I ran 8 crystals of three elements through VASP 6.6.1 at the HSE06 level. The table gives their mean nearest-neighbour distance and refractive index at 589 nm.

```
crystal              mean nearest-neighbour distance (Å)  refractive index at 589 nm
TaTlF8 (Amm2)                                     1.9914                        1.58
CaHF (half-Heusler)                               2.3616                        1.60
SiC2N4 (Pn-3m)                                    1.2670                        1.60
Ba2SnO4 (I4/mmm)                                  2.2292                        1.92
KNbO3 (R3m)                                       2.0510                        2.12
Ba3SnO4 (Amm2)                                    2.4176                        2.15
MgSiAs2 (I-42d)                                   2.4210                        3.17
Ge3PbTe4 (R3m)                                    2.8495                        5.06
```

There is a rough trend. A larger mean nearest-neighbour distance mostly comes with a higher refractive index at 589 nm. The trend breaks for CaHF and KNbO3. Their mean nearest-neighbour distances are 2.3616 Å and 2.0510 Å, their refractive indices at 589 nm 1.60 and 2.12. So CaHF has the larger mean nearest-neighbour distance but a lower refractive index at 589 nm. The mean nearest-neighbour distance ranges from 1.2670 Å for SiC2N4 to 2.8495 Å for Ge3PbTe4.